Each row of the table is one of 11 selenium-doped crystals, and the columns give its change in volume per atom, substitution energy and distance to the site's neighbours. The numbers were calculated in UPET with PET-OMat-S.

```
crystal      crystal structure                                                               defect  change in volume (%)  substitution energy (eV)  mean distance to neighbours (Å)
CdTe               zinc blende                                           Se-doped, cell of 32 atoms                −1.212                      −0.3                             2.72
InTe                 rock salt                                           Se-doped, cell of 32 atoms                −1.009                      −0.2                             3.05
Al2Ga2SbAs3               Pmm2                                           Se-doped, cell of 32 atoms                −0.955                      −0.9                             2.60
AlIn2As3                  P3m1                                           Se-doped, cell of 48 atoms                 0.397                      −0.5                             2.76
Al2SbAs                     Cm                                           Se-doped, cell of 24 atoms                 0.599                       0.0                             2.65
GaP                      I-4m2  Se-doped, +2.4% biaxial strain in the (001) plane, cell of 32 atoms                 0.821                      −0.1                             2.58
Al3In3Sb4P2               P3m1                                           Se-doped, cell of 36 atoms                 1.399                      −0.4                             2.82
Ga3Sb2As                  P3m1                                           Se-doped, cell of 24 atoms                 1.401                      −0.1                             2.68
Cs2TiPS                   Pmmm                                           Se-doped, cell of 25 atoms                 1.810                      −0.8                             2.77
AlN                   wurtzite                                           Se-doped, cell of 48 atoms                 2.999                       3.9                             2.31
NaLiCl2O8                 Amm2                                           Se-doped, cell of 24 atoms                 4.690                      −1.1                             1.67
```

We see no clear connection between the substitution energy and the distance to the site's neighbours of these crystals. Se-doped AlN has the highest substitution energy in the table, at 3.9 eV. The lowest substitution energy belongs to Se-doped NaLiCl2O8, at −1.1 eV. Defect energies in this set are for neutral defects, with atoms exchanged with the pure elements.